Here the calculated Fermi velocity and density of states near the Fermi level are shown for 8 crystals that contain tungsten. The values come from r2SCAN calculations carried out in VASP 6.6.1. The mean atomic mass is taken from the formula of each crystal and does not come from the calculations.

```
crystal  structure  mean Fermi velocity (×10⁵ m/s)  DOS within 0.2 eV of the Fermi level (states/eV per atom)  mean atomic mass (u)
WSiC2          R3m                            3.50                                                      0.376                 58.99
VWC2         P-4m2                            3.84                                                      0.589                 64.70
CrWN2         Pmm2                            3.32                                                      0.627                 65.96
WGeC2          R3m                            4.23                                                      0.331                 70.12
TiAl2W        Pmmm                            4.57                                                      0.462                 71.42
HfWB          P3m1                            3.41                                                      0.768                124.38
PtIrRuW       Pmm2                            3.50                                                      0.801                168.05
TaW           R-3m                            5.22                                                      0.981                182.39
```

As a general tendency, the density of states near the Fermi level and the mean atomic mass rise together: crystals whose density of states near the Fermi level is higher usually have a higher mean atomic mass. WGeC2 and VWC2 are one counterexample. The density of states near the Fermi level of VWC2 (0.589 states/eV per atom) is higher than that of WGeC2 (0.331 states/eV per atom), but the mean atomic mass of VWC2 (64.70 u) is lower than that of WGeC2 (70.12 u). Another case that does not follow the tendency is CrWN2 compared with TiAl2W. With 0.627 states/eV per atom, CrWN2 has the higher density of states near the Fermi level of the two, against 0.462 states/eV per atom for TiAl2W, but its mean atomic mass of 65.96 u is lower than the 71.42 u found for TiAl2W. The two ends of the density of states near the Fermi level column are TaW, whose value of 0.981 states/eV per atom is the highest, and WGeC2, whose value of 0.331 states/eV per atom is the lowest.